## Calculated maximum atomic spin moment and density of states near the Fermi level of films with (001) faces

We calculated the maximum atomic spin moment and density of states near the Fermi level of 8 films with (001) faces with WC in FLEUR MaX-R8.1. The results are collected in the table. Structural relaxation was done separately, with PBEsol, before these calculations.

| crystal | crystal structure | film | max. spin moment of an atom (μB) | DOS within 0.2 eV of the Fermi level (states/eV per atom) |
|---|---|---|---|---|
| HoBi(001) | rock salt | 6.3 Å | 3.608 | 8.977 |
| GdP(001) | – | 8 Å, Gd at the surface | 6.958 | 0.089 |
| Ni(001) | fcc | 8.7 Å | 0.748 | 1.663 |
| Co4Pt2Rh3(001) | – | 12 Å, Pt at the surface | 1.767 | 1.474 |
| Fe(001) | bcc | 7.0 Å | 2.880 | 1.240 |
| MnCu2Sn(001) | Cmcm | 8.6 Å | 3.710 | 0.501 |
| MnO(001) | rock salt | 17.4 Å | 4.161 | 0.483 |
| Co(001) | fcc | 8.7 Å | 1.854 | 1.160 |

The highest density of states near the Fermi level belongs to HoBi(001) (8.977 states/eV per atom). The lowest belongs to GdP(001) (0.089 states/eV per atom). Crystals with a larger maximum atomic spin moment mostly have a lower density of states near the Fermi level. HoBi(001) and Co4Pt2Rh3(001) run against this tendency. The maximum atomic spin moment is 3.608 μB for HoBi(001) and 1.767 μB for Co4Pt2Rh3(001), but the density of states near the Fermi level of HoBi(001), 8.977 states/eV per atom, is higher than that of Co4Pt2Rh3(001), 1.474 states/eV per atom.